**Elastic constant C12 and band gap of crystals of space group P-4m2 that contain selenium**

This data set contains 8 crystals of space group P-4m2 that contain selenium. For each, the unnamed code with r2SCAN provides the calculated elastic constant C12 and band gap.

\begin{tabular}{lrr}
\hline
crystal & C12 (GPa) & band gap (eV) \\
\hline
Cd2SeO & 75 & 0.44 \\
Zn2SeO & 70 & 0.94 \\
Al3CuP2Se2 & 36 & 1.20 \\
InCuSe2 & 33 & 0.00 \\
InAgSe2 & 31 & 0.19 \\
MgCdSe2 & 30 & 2.05 \\
Ga3CuAs2Se2 & 28 & 0.30 \\
LiGa3As2Se2 & 16 & 1.23 \\
\hline
\end{tabular}

The band gap ranges from 0.00 eV for InCuSe2 to 2.05 eV for MgCdSe2. The band gap and the elastic constant C12 show no clear relation in this table.

Whether all of these crystals can be made lies outside what these calculations show. Some are known only on paper.